**Calculated maximum shift of a host atom, outward shift of the neighbours and defect formation energy of point defects in crystals that contain sulfur**

The following table brings together 15 point defects in crystals that contain sulfur, with maximum shift of a host atom, outward shift of the neighbours and defect formation energy for each, as calculated with PET-MAD-S 1.6 in the program UPET.

| crystal | crystal structure | defect | max. shift of a host atom (Å) | mean outward shift of neighbours (Å) | defect formation energy (eV) |
|---|---|---|---|---|---|
| WMo2S6 | – | Mo-on-W antisite, sheet, cell of 36 atoms | 0.01 | 0.000 | -0.22 |
| TaSnS2 | P6_3/mmc | Sn vacancy, cell of 31 atoms | 0.02 | -0.008 | 0.67 |
| HfSnS4 | Imma | Sn-on-Hf antisite, cell of 24 atoms | 0.02 | 0.011 | 3.89 |
| Hf2S | P6_3/mmc | Hf vacancy, cell of 23 atoms | 0.06 | 0.019 | 2.78 |
| PbS | rock salt | Pb-on-S antisite, cell of 32 atoms | 0.08 | 0.078 | 1.68 |
| MgZn2S3 | I-4m2 | Zn-on-Mg antisite, cell of 30 atoms | 0.08 | -0.078 | 1.29 |
| Cd4SeS3 | P3m1 | Se-on-S antisite (site 1 of 3), cell of 32 atoms | 0.09 | 0.075 | 0.16 |
| GaInS3 | R32 | Ga-on-In antisite, cell of 30 atoms | 0.13 | -0.106 | 0.33 |
| CdPb3Se3S | R3m | Pb-on-Cd antisite, cell of 32 atoms | 0.14 | 0.134 | 0.11 |
| Ga2In4Se5S | – | Ga-on-In antisite (site 2 of 4), sheet, cell of 36 atoms | 0.18 | -0.160 | -0.04 |
| Cd2SeS | P4/mmm | Cd vacancy (next to 2 S and 4 Se), cell of 31 atoms | 0.18 | 0.110 | 2.34 |
| Mg2TeS | P-4m2 | Te vacancy, cell of 31 atoms | 0.34 | -0.322 | 3.98 |
| ZnS | zinc blende | S vacancy, cell of 31 atoms | 0.36 | -0.356 | 1.94 |
| TiSn3Se4S4 | C2/m | Sn-on-Se antisite, cell of 24 atoms | 0.46 | 0.161 | 1.18 |
| KInP2S7 | C2 | S vacancy (site 2 of 4), cell of 32 atoms | 0.83 | -0.309 | 1.25 |

In this set of crystals, the maximum shift of a host atom does not appear to depend in any clear way on the outward shift of the neighbours. Of all the crystals listed, the Sn-on-Se antisite in TiSn3Se4S4 has the largest outward shift of the neighbours, namely 0.161 Å, and the S vacancy in ZnS the smallest, namely -0.356 Å. Averaged over the 3 crystals that contain cadmium, the outward shift of the neighbours comes to 0.106 Å. The remaining crystals average -0.089 Å.

All defects are taken as neutral, with energies given for atoms exchanged with the pure elements.